Every value in the table below is a calculated one: the unnamed code was used with PBEsol to obtain the mean nearest-neighbour distance, surface energy and maximum atomic spin moment of 10 films with (11-20) faces.

\begin{tabular}{lrrrrr}
\hline
crystal & crystal structure & film & mean nearest-neighbour distance (Å) & surface energy (J/m²) & max. spin moment of an atom (μB) \\
\hline
TiCrCN(11-20) & R3m & 8.9 Å & 1.914 & 2.583 & 1.283 \\
Na2MnN2(11-20) & P-3m1 & 7.4 Å & 2.010 & -0.167 & 2.188 \\
Pr2SeO2(11-20) & P-3m1 & 3.9 Å & 2.310 & 0.862 & 1.813 \\
CoPt(11-20) & WC type & 5.4 Å & 2.439 & 2.443 & 2.028 \\
Ti2Al3Co3(11-20) & R3m & 5.5 Å & 2.440 & 1.552 & 1.839 \\
MnFeNiPt(11-20) & R3m & 8.0 Å & 2.447 & 2.279 & 3.861 \\
CsCrS2(11-20) & R-3m & 3.7 Å & 2.579 & 0.229 & 2.547 \\
Mn3Cd2Te5(11-20) & R3m & 9.0 Å & 2.683 & 0.322 & 4.293 \\
CrTe(11-20) & NiAs type & 10.1 Å & 2.688 & 0.679 & 3.292 \\
LiGdSe2(11-20) & R-3m & 6.1 Å & 2.698 & 0.911 & 6.894 \\
\hline
\end{tabular}

LiGdSe2(11-20) stands out with the largest maximum atomic spin moment in the table (6.894 μB), while the smallest maximum atomic spin moment belongs to TiCrCN(11-20) (1.283 μB). Crystals with a larger maximum atomic spin moment tend to have a larger mean nearest-neighbour distance as well, although the trend is not strict. Not every pair follows this pattern. Compare Na2MnN2(11-20) and Ti2Al3Co3(11-20): Na2MnN2(11-20) has the larger maximum atomic spin moment, 2.188 μB to 1.839 μB, and still its mean nearest-neighbour distance, 2.010 Å, is smaller than the 2.440 Å of Ti2Al3Co3(11-20).